I ran PBEsol+D3 calculations in GPAW for 11 crystals of space group R-3m, and the table gives the resulting band gaps. Structural relaxation was carried out separately, with PBEsol, prior to these calculations. Unlike the other columns, the mean atomic mass is taken from the formula rather than from any calculation.

```json
[
  {"crystal": "MgGeN2", "mean atomic mass (u)": 31.2, "band gap (eV)": 2.38},
  {"crystal": "SiGe5N8", "mean atomic mass (u)": 35.9, "band gap (eV)": 2.13},
  {"crystal": "K4ZnP2", "mean atomic mass (u)": 40.5, "band gap (eV)": 0.99},
  {"crystal": "K4CdP2", "mean atomic mass (u)": 47.2, "band gap (eV)": 0.86},
  {"crystal": "K4SnP2", "mean atomic mass (u)": 48.1, "band gap (eV)": 0.00},
  {"crystal": "K4HgP2", "mean atomic mass (u)": 59.8, "band gap (eV)": 0.98},
  {"crystal": "AlIn", "mean atomic mass (u)": 70.9, "band gap (eV)": 0.00},
  {"crystal": "InAgSe2", "mean atomic mass (u)": 95.2, "band gap (eV)": 0.00},
  {"crystal": "KLaTe2", "mean atomic mass (u)": 108.3, "band gap (eV)": 1.51},
  {"crystal": "Sb", "mean atomic mass (u)": 121.8, "band gap (eV)": 0.00},
  {"crystal": "TlBi", "mean atomic mass (u)": 206.7, "band gap (eV)": 0.00}
]
```

Crystals with a larger band gap tend to have a lower mean atomic mass, although the trend is not strict. An exception is KLaTe2: its band gap (1.51 eV) is larger than that of K4SnP2 (0.00 eV), yet its mean atomic mass (108.3 u) is higher than that of K4SnP2 (48.1 u). Along K4ZnP2 0.99 eV, K4CdP2 0.86 eV, K4HgP2 0.98 eV, where a single element moves down its group, the band gap goes up at some steps and down at others.